Collected below are the lattice parameter a, density and density of states near the Fermi level of 9 crystals of space group P-6m2 that contain selenium, obtained from rev-vdW-DF2 calculations carried out with VASP. As for the mean atomic mass, it follows from the formula alone and is not a product of the calculations.

```json
[
  {"crystal": "TiMoSe2S2", "a (Å)": 3.316, "density (g/cm³)": 5.2, "mean atomic mass (u)": 61, "DOS within 0.2 eV of the Fermi level (states/eV per atom)": 0.46},
  {"crystal": "TiWSe2S2", "a (Å)": 3.313, "density (g/cm³)": 6.4, "mean atomic mass (u)": 76, "DOS within 0.2 eV of the Fermi level (states/eV per atom)": 0.45},
  {"crystal": "TaAlSe4", "a (Å)": 3.447, "density (g/cm³)": 6.6, "mean atomic mass (u)": 87, "DOS within 0.2 eV of the Fermi level (states/eV per atom)": 0.90},
  {"crystal": "MoSnTe2Se2", "a (Å)": 3.684, "density (g/cm³)": 6.9, "mean atomic mass (u)": 105, "DOS within 0.2 eV of the Fermi level (states/eV per atom)": 0.26},
  {"crystal": "NbPtSe2S2", "a (Å)": 3.411, "density (g/cm³)": 7.1, "mean atomic mass (u)": 85, "DOS within 0.2 eV of the Fermi level (states/eV per atom)": 0.70},
  {"crystal": "ZrTaTe2Se2", "a (Å)": 3.593, "density (g/cm³)": 7.4, "mean atomic mass (u)": 114, "DOS within 0.2 eV of the Fermi level (states/eV per atom)": 0.83},
  {"crystal": "HfTeSe", "a (Å)": 3.744, "density (g/cm³)": 7.8, "mean atomic mass (u)": 128, "DOS within 0.2 eV of the Fermi level (states/eV per atom)": 0.35},
  {"crystal": "NbReSe4", "a (Å)": 3.414, "density (g/cm³)": 7.8, "mean atomic mass (u)": 99, "DOS within 0.2 eV of the Fermi level (states/eV per atom)": 0.79},
  {"crystal": "ReTeSe", "a (Å)": 3.464, "density (g/cm³)": 9.5, "mean atomic mass (u)": 131, "DOS within 0.2 eV of the Fermi level (states/eV per atom)": 0.97}
]
```

Crystals with a higher mean atomic mass tend to have a larger lattice parameter a as well. A comparison of ReTeSe with MoSnTe2Se2 runs the other way. With 131 u against 105 u, the mean atomic mass of ReTeSe is higher, while its lattice parameter a, 3.464 Å against 3.684 Å, is smaller. The 4 crystals that contain tellurium have a mean lattice parameter a of 3.621 Å, compared with 3.380 Å for the rest. The lattice parameter a ranges from 3.313 Å for TiWSe2S2 to 3.744 Å for HfTeSe.